Below are 9 crystals of space group P3m1. Their band gaps were calculated with HSE06. The program was VASP. Before these calculations, all structures were relaxed with r2SCAN. Note the difference between the columns. The mean atomic mass follows from the formula, not from the calculations.

| crystal | band gap (eV) | mean atomic mass (u) |
|---|---|---|
| CdHgSeS | 0.761 | 106.01 |
| MgCd2Se3 | 1.924 | 81.01 |
| AlGa2As3 | 1.685 | 65.20 |
| MgCdAsCl | 0.358 | 61.77 |
| SiGe3 | 0.716 | 61.49 |
| Si3Ge3SnC | 0.000 | 54.11 |
| Ga3P2N | 0.000 | 47.52 |
| Ti2NbSiC4 | 0.000 | 33.10 |
| MgSiP2 | 0.391 | 28.58 |

The mean atomic mass and the band gap tend to rise together. There may be exceptions. The tendency does not hold for Si3Ge3SnC and MgSiP2. The mean atomic mass of Si3Ge3SnC is 54.11 u, that of MgSiP2 is 28.58 u. The band gap of Si3Ge3SnC is 0.000 eV, that of MgSiP2 is 0.391 eV, so it is smaller for Si3Ge3SnC. Split the table into two groups. The 4 crystals that contain silicon have a mean band gap of 0.277 eV. The rest have a mean of 0.946 eV.